Here we compare minimum optical phonon frequency and mean nearest-neighbour distance for 12 crystals of three elements. The values come from calculations with r2SCAN, run in the unnamed plane-wave code. The calculations do not give the mean atomic mass. It follows directly from the formula.

```
crystal   structure  min. optical phonon at Γ (cm⁻¹)  mean atomic mass (u)  mean nearest-neighbour distance (Å)
KIn2Cl3        Immm                           -80.06                    63                                 3.14
Rb5CuSe3      P-62m                            15.90                    81                                 2.98
InCuAg2      I4/mmm                            81.12                    99                                 2.85
Zr2SiGe        Pmmm                            92.27                    71                                 2.74
TiTaCu2        Pmmm                           115.57                    89                                 2.65
SrCuP      P6_3/mmc                            97.42                    61                                 2.64
Ta6As5P       P-62m                           114.24                   124                                 2.58
Cd3SeS2        P3m1                            32.95                    80                                 2.57
Na5LiS6        Amm2                           -35.59                    26                                 2.48
TaVC2         P-3m1                           128.22                    64                                 2.17
NaPN2         I-42d                           149.69                    20                                 1.83
ScVO4        I4_1/a                           184.56                    27                                 1.80
```

Look at mean nearest-neighbour distance and minimum optical phonon frequency side by side. A larger mean nearest-neighbour distance usually comes with a lower minimum optical phonon frequency. Zr2SiGe goes against this. Its mean nearest-neighbour distance is larger than that of Na5LiS6, 2.74 Å against 2.48 Å. Yet its minimum optical phonon frequency is higher: 92.27 cm⁻¹ against -35.59 cm⁻¹. The same happens with TiTaCu2 and Cd3SeS2. Here TiTaCu2 has a larger mean nearest-neighbour distance (2.65 Å, compared with 2.57 Å for Cd3SeS2). Its minimum optical phonon frequency, however, is higher. The values are 115.57 cm⁻¹ for TiTaCu2 and 32.95 cm⁻¹ for Cd3SeS2. Minimum optical phonon frequency spans from -80.06 cm⁻¹ for KIn2Cl3 to 184.56 cm⁻¹ for ScVO4. So ScVO4 has the highest minimum optical phonon frequency and KIn2Cl3 the lowest minimum optical phonon frequency. Look at the signs in this table. A negative frequency here stands for an imaginary one. Imaginary frequencies mean the structure is not stable in this form.